### Calculated net spin moments per atom for crystals of four elements

Using SIESTA 5.4.2, the net spin moments per atom of the 8 crystals of four elements collected in this table were computed with LDA. The geometries used here come from an earlier relaxation with PBEsol. As for the mean atomic mass, it is fixed by the formula and does not depend on the calculations.

| crystal | net moment per atom (μB) | mean atomic mass (u) |
|---|---|---|
| MgCoGeO4 (Imma) | 0.000 | 31.41 |
| SrYCoO4 (Cmmm) | 0.082 | 42.78 |
| ZnCdNi4O8 (F-43m) | 0.261 | 38.61 |
| Ca2FeSnO6 (P4/mmm) | 0.338 | 35.07 |
| HfTiCrN3 (I4mm) | 0.357 | 53.40 |
| Mn2FeNi12Pt (Pmmm) | 0.995 | 66.57 |
| Mn2CoNi4Pt (Pmm2) | 1.052 | 74.83 |
| Mn3CoNiPt (P4mm) | 2.187 | 79.59 |

Among these crystals, Mn3CoNiPt has the largest net spin moment per atom, 2.187 μB, and MgCoGeO4 the smallest net spin moment per atom, 0.000 μB. Moving to entries with a higher mean atomic mass, one usually finds that the net spin moment per atom is larger as well. Compared with Ca2FeSnO6, SrYCoO4 has a higher mean atomic mass (42.78 u vs. 35.07 u) and still a smaller net spin moment per atom (0.082 μB vs. 0.338 μB), contrary to the trend. Averaged over the 3 entries that contain platinum, the net spin moment per atom is 1.411 μB, whereas the remaining crystals average 0.208 μB.